This table contains calculated mean nearest-neighbour distance and maximum zone-centre phonon frequency without LO shift for 16 crystals that contain zinc. Method: PBEsol. Code: the unnamed code. Whether each of these crystals can actually be made is not determined by such calculations, and some are known only on paper.

| crystal | structure | mean nearest-neighbour distance (Å) | max. phonon at Γ, no LO shift (cm⁻¹) |
|---|---|---|---|
| Zn2GaNO2 | Cmc2_1 | 1.9188 | 702.1 |
| Mg2ZnCdO4 | P4mm | 2.0952 | 561.2 |
| ThZn4C4 | I4/m | 2.0988 | 557.8 |
| CaZnO2 | R-3m | 2.2385 | 533.2 |
| Li6ZnAg | R-3m | 2.7477 | 370.5 |
| Zn3Cd3Se2S4 | P3m1 | 2.4159 | 329.5 |
| Zn4SeS3 | Pmm2 | 2.3331 | 327.7 |
| Zn2CdSe2S | P3m1 | 2.4083 | 309.9 |
| Zn5HgTe5S | P3m1 | 2.5701 | 307.9 |
| ZnPbSeS | R3m | 2.4894 | 295.3 |
| ZnNiRu2 | P4/mmm | 2.5782 | 266.7 |
| Zn2NiPt | Pmmm | 2.5503 | 234.5 |
| Zn2GaCuTe4 | I-42m | 2.5781 | 200.1 |
| Zn3HgTe4 | P6_3mc | 2.6508 | 182.2 |
| ZnCdTe2 | Pmc2_1 | 2.6728 | 179.2 |
| Lu4Zn2CuIr | R-3m | 2.8978 | 153.5 |

The mean nearest-neighbour distance is largest for Lu4Zn2CuIr and smallest for Zn2GaNO2, at 2.8978 Å and 1.9188 Å respectively. The table shows a broad inverse relation between mean nearest-neighbour distance and maximum zone-centre phonon frequency without LO shift: a larger mean nearest-neighbour distance usually accompanies a lower maximum zone-centre phonon frequency without LO shift. An exception is Li6ZnAg: its mean nearest-neighbour distance is larger than that of Zn2NiPt (2.7477 Å against 2.5503 Å), yet its maximum zone-centre phonon frequency without LO shift is higher (370.5 cm⁻¹ against 234.5 cm⁻¹).